# Crystals of space group R3m that contain phosphorus: density and lattice parameter a

This table holds calculated density and lattice parameter a for 10 crystals of space group R3m that contain phosphorus. The method is vdW-DF-cx, and the program is SIESTA 5.4.2. Unlike the other columns, the mean atomic mass is taken from the formula alone.

```
crystal,density (g/cm³),mean atomic mass (u),a (Å)
In2SbP,5.19,96,4.42
Mg2PI,2.81,52,4.35
Cd2PCl,4.35,73,4.33
In5AsP4,4.79,77,4.23
Zn2PBr,4.21,60,4.02
SrTiNi2P2,5.12,52,3.92
ZnSiAsP,3.99,50,3.89
In2PN,5.50,69,3.85
InBP2,4.22,47,3.67
Al2PN,2.68,25,3.48
```

Crystals with a larger lattice parameter a mostly have a higher mean atomic mass too. In2PN and Mg2PI are one counterexample. The lattice parameter a of Mg2PI (4.35 Å) is larger than that of In2PN (3.85 Å), but the mean atomic mass of Mg2PI (52 u) is lower than that of In2PN (69 u). The lattice parameter a ranges from 3.48 Å for Al2PN up to 4.42 Å for In2SbP.